This table holds the density, density of states near the Fermi level and volume per atom for 9 crystals with the cubic perovskite structure. None of it is measured: the numbers were computed with r2SCAN, using VASP. Unlike the other columns, the mean atomic mass is simply worked out from the formula.

| crystal | density (g/cm³) | mean atomic mass (u) | DOS within 0.2 eV of the Fermi level (states/eV per atom) | volume per atom (Å³) |
|---|---|---|---|---|
| CaPdH3 | 4.886 | 29.90 | 0.13 | 10.2 |
| MgVO3 | 3.951 | 24.65 | 0.31 | 10.4 |
| NiBiO3 | 9.692 | 63.13 | 0.23 | 10.8 |
| LaTiO3 | 6.399 | 46.95 | 0.41 | 12.2 |
| MgTaO3 | 6.704 | 50.65 | 0.29 | 12.5 |
| CsZnH3 | 4.876 | 40.26 | 0.07 | 13.7 |
| VPbS3 | 5.834 | 70.86 | 0.59 | 20.2 |
| SrSnSe3 | 5.007 | 88.65 | 0.48 | 29.4 |
| CsHgBr3 | 5.393 | 114.64 | 0.15 | 35.3 |

The mean atomic mass and the volume per atom mostly rise together here, with a few crystals out of step. An exception to watch for is NiBiO3. Its mean atomic mass of 63.13 u is above the 40.26 u of CsZnH3, and still its volume per atom (10.8 Å³) is smaller than that of CsZnH3 (13.7 Å³).

Of all the entries, CsHgBr3 has the largest volume per atom, at 35.3 Å³, and CaPdH3 has the smallest, at 10.2 Å³. Split the table in two: the 4 crystals that contain oxygen average 11.5 Å³ in volume per atom, and the rest average 21.8 Å³.